# A table of maximum atomic spin moment and gap between filled and empty levels for point defects in crystals that contain aluminium

The table below lists the maximum atomic spin moment and gap between filled and empty levels of 6 point defects in crystals that contain aluminium. All values were calculated with LDA in CP2K 2026.2. These calculations did not relax the structures themselves. The structures had already been relaxed with HSE06.

```json
[
  {"crystal": "AlAgO2", "crystal structure": "Pna2_1", "defect": "P-doped, cell of 32 atoms", "max. spin moment of an atom (μB)": 0.433, "gap between filled and empty levels (eV)": 0.093},
  {"crystal": "CaAl2O4", "crystal structure": "P2_1/m", "defect": "Sn-doped, cell of 28 atoms", "max. spin moment of an atom (μB)": 0.559, "gap between filled and empty levels (eV)": 0.000},
  {"crystal": "ZnAlNO", "crystal structure": "Pca2_1", "defect": "C-doped, cell of 32 atoms", "max. spin moment of an atom (μB)": 0.564, "gap between filled and empty levels (eV)": 0.214},
  {"crystal": "Al2O3", "crystal structure": "C2/m", "defect": "P-doped, cell of 60 atoms", "max. spin moment of an atom (μB)": 0.684, "gap between filled and empty levels (eV)": 0.290},
  {"crystal": "MgAl2O4", "crystal structure": "Cmcm", "defect": "Ni-doped, cell of 70 atoms", "max. spin moment of an atom (μB)": 0.716, "gap between filled and empty levels (eV)": 0.607},
  {"crystal": "AlN", "crystal structure": "wurtzite", "defect": "Ni-doped, cell of 72 atoms", "max. spin moment of an atom (μB)": 1.646, "gap between filled and empty levels (eV)": 0.834}
]
```

Of all the crystals in the table, Ni-doped AlN has the largest gap between filled and empty levels, at 0.834 eV, and Sn-doped CaAl2O4 has the smallest gap between filled and empty levels, at 0.000 eV. In this table, a larger maximum atomic spin moment mostly comes with a larger gap between filled and empty levels. We should read this as a tendency, since not every pair of crystals follows it. Sn-doped CaAl2O4 does not follow this pattern. Its maximum atomic spin moment of 0.559 μB is larger than the 0.433 μB of P-doped AlAgO2, yet its gap between filled and empty levels, 0.000 eV, is smaller than that of P-doped AlAgO2 (0.093 eV).